**Antimony-doped crystals: distance to the site's neighbours, substitution energy, change in volume per atom and density of states near the Fermi level**

Below are HSE06 results for 13 antimony-doped crystals. The calculations were run in the unnamed plane-wave code and give the distance to the site's neighbours, substitution energy, change in volume per atom and density of states near the Fermi level of each crystal.

| crystal | crystal structure | defect | mean distance to neighbours (Å) | substitution energy (eV) | change in volume (%) | DOS within 0.4 eV of the Fermi level (states/eV per atom) |
|---|---|---|---|---|---|---|
| Cu2GeSe3 | Imm2 | Sb-doped, cell of 30 atoms | 2.5299 | 1.8 | 1.4 | 0.129 |
| Cu3AsSe4 | I-42m | Sb-doped, cell of 32 atoms | 2.5655 | 1.3 | 1.0 | 0.135 |
| Ti6SiGe2 | P-62m | Sb-doped, cell of 54 atoms | 2.6736 | 1.4 | 1.2 | 0.437 |
| Fe | fcc | Sb-doped, cell of 27 atoms | 2.6864 | 0.0 | 2.3 | 0.506 |
| HfSi2 | Cmcm | Sb-doped, cell of 30 atoms | 2.7925 | 1.1 | 2.0 | 0.257 |
| Ti5Si3 | P6_3/mcm | Sb-doped, cell of 48 atoms | 2.7931 | 0.9 | 1.2 | 0.425 |
| Hf3Si2 | P4/mbm | Sb-doped, cell of 30 atoms | 2.8406 | 0.9 | 1.7 | 0.481 |
| Zr3Ti3SiGe2 | P-62m | Sb-doped, cell of 54 atoms | 2.8700 | 0.0 | 0.7 | 0.438 |
| Hf2Ge | I4/mcm | Sb-doped, cell of 24 atoms | 2.8706 | 0.7 | 1.6 | 0.281 |
| InP | rock salt | Sb-doped, cell of 32 atoms | 2.9092 | 0.5 | 2.2 | 0.395 |
| Hf5Ge3 | P6_3/mcm | Sb-doped, cell of 32 atoms | 2.9809 | 0.7 | 1.2 | 0.390 |
| CoSn2 | I4/mcm | Sb-doped, cell of 24 atoms | 3.1184 | 0.2 | 0.1 | 0.338 |
| Y5Si3 | P6_3/mcm | Sb-doped, cell of 32 atoms | 3.2663 | -0.8 | 0.9 | 0.449 |

In this table, the distance to the site's neighbours mostly falls as the substitution energy rises. A few crystals may depart from this. The trend does not hold for Sb-doped Hf2Ge and Sb-doped Fe. Sb-doped Hf2Ge has a higher substitution energy than Sb-doped Fe (0.7 eV and 0.0 eV). Its distance to the site's neighbours of 2.8706 Å is still larger than the 2.6864 Å of Sb-doped Fe. The distance to the site's neighbours of Sb-doped Y5Si3 is the largest in this set, at 3.2663 Å. At the other end, Sb-doped Cu2GeSe3 has a distance to the site's neighbours of 2.5299 Å. The defect energies refer to neutral defects. Atoms are taken from or given to the pure elements.